**Crystals of space group C2/m that contain oxygen: calculated density and volume per atom**

Calculated values of the density and volume per atom are reported for 16 crystals of space group C2/m that contain oxygen. MACE was used throughout, with MACE-MPA-0+D3(BJ) as the method. The mean atomic mass in the table is not a result of the calculations but follows directly from the chemical formula.

<table>
<tr><th>crystal</th><th>density (g/cm³)</th><th>volume per atom (Å³)</th><th>mean atomic mass (u)</th></tr>
<tr><td>Mg5Zn2O7</td><td>4.54</td><td>9.507</td><td>26</td></tr>
<tr><td>TiO2</td><td>3.65</td><td>12.097</td><td>27</td></tr>
<tr><td>Mg2Ge3O8</td><td>4.80</td><td>10.498</td><td>30</td></tr>
<tr><td>SiGe3O8</td><td>5.67</td><td>9.121</td><td>31</td></tr>
<tr><td>Ba2MoSnP4O16</td><td>4.16</td><td>14.474</td><td>36</td></tr>
<tr><td>Ge3SnO8</td><td>6.29</td><td>10.227</td><td>39</td></tr>
<tr><td>Ca2TiPtO6</td><td>6.17</td><td>11.286</td><td>42</td></tr>
<tr><td>Y2ScCu3O6</td><td>4.83</td><td>14.604</td><td>42</td></tr>
<tr><td>ScInCu2O4</td><td>5.43</td><td>13.412</td><td>44</td></tr>
<tr><td>Lu2Si2O7</td><td>6.25</td><td>12.523</td><td>47</td></tr>
<tr><td>TaNbO5</td><td>5.92</td><td>14.187</td><td>51</td></tr>
<tr><td>Rb3GaO3</td><td>4.42</td><td>20.077</td><td>53</td></tr>
<tr><td>La4Y2O9</td><td>6.36</td><td>15.276</td><td>58</td></tr>
<tr><td>LuYO3</td><td>7.95</td><td>13.028</td><td>62</td></tr>
<tr><td>LiHf2BiO6</td><td>7.28</td><td>15.260</td><td>67</td></tr>
<tr><td>Cs3GaO3</td><td>5.21</td><td>23.499</td><td>74</td></tr>
</table>

Of all entries, Cs3GaO3 shows the largest volume per atom (23.499 Å³) and SiGe3O8 the smallest (9.121 Å³). In most cases, the volume per atom is larger where the mean atomic mass is higher. A deviation is observed for Lu2Si2O7 compared with Ba2MoSnP4O16. Its mean atomic mass is higher (47 u against 36 u), but its volume per atom (12.523 Å³) is smaller than that of Ba2MoSnP4O16 (14.474 Å³). For the 3 crystals that contain germanium, the volume per atom averages 9.949 Å³, against 14.556 Å³ for all other entries. These calculations do not reveal whether each of the crystals can be produced. Several of them have so far been described only on paper.